**Films with (100) faces that contain oxygen: work function, surface energy and mean nearest-neighbour distance**

This table lists the work function, surface energy and mean nearest-neighbour distance of 13 films with (100) faces that contain oxygen. The values were calculated with PBE in the unnamed code.

| crystal | crystal structure | film | work function (eV) | surface energy (J/m²) | mean nearest-neighbour distance (Å) |
|---|---|---|---|---|---|
| Sr4As2O(100) | I4/mmm | 7.3 Å | 2.93 | 0.8 | 2.7529 |
| Ca4P2O(100) | I4/mmm | 6.8 Å | 3.14 | 1.0 | 2.5206 |
| Ba2PdO3(100) | Immm | 9.7 Å | 2.49 | 1.0 | 2.2081 |
| YTiO3(100) | Pnma | 8.6 Å | 3.20 | 1.1 | 2.0160 |
| SrCu2O3(100) | Pmmn | 9.9 Å | 4.36 | 0.8 | 2.0072 |
| Sr2NiWO6(100) | I4/m | 8.4 Å | 5.02 | 1.0 | 1.9924 |
| LiTiO2(100) | I4_1/amd | 8.1 Å | 2.14 | 0.9 | 1.9892 |
| HfNbO4(100) | Pmmn | 3.6 Å | 3.38 | 0.7 | 1.9825 |
| In3Cu5O4(100) | P2 | 9.0 Å | 3.70 | 0.3 | 1.9743 |
| IrO2(100) | P4_2/mnm | 11.4 Å | 6.08 | 1.9 | 1.9688 |
| RuWO4(100) | Cmmm | 6.8 Å | 5.63 | 1.1 | 1.8989 |
| TiNbO4(100) | I-4m2 | 7.9 Å | 3.80 | 0.5 | 1.8890 |
| TiRuO4(100) | Cmmm | 6.5 Å | 5.72 | 0.7 | 1.8890 |

The work function ranges from 2.14 eV for LiTiO2(100) to 6.08 eV for IrO2(100). The mean nearest-neighbour distance and the work function seem to move in opposite directions. There may be exceptions to this. The trend does not hold for Ca4P2O(100) and LiTiO2(100). Ca4P2O(100) has a mean nearest-neighbour distance of 2.5206 Å, while LiTiO2(100) has 1.9892 Å. However, Ca4P2O(100) has a work function of 3.14 eV, which is larger than the 2.14 eV of LiTiO2(100). SrCu2O3(100) has a mean nearest-neighbour distance of 2.0072 Å, and LiTiO2(100) has 1.9892 Å. These are nearly the same. Their values of work function, 4.36 eV and 2.14 eV, are clearly different.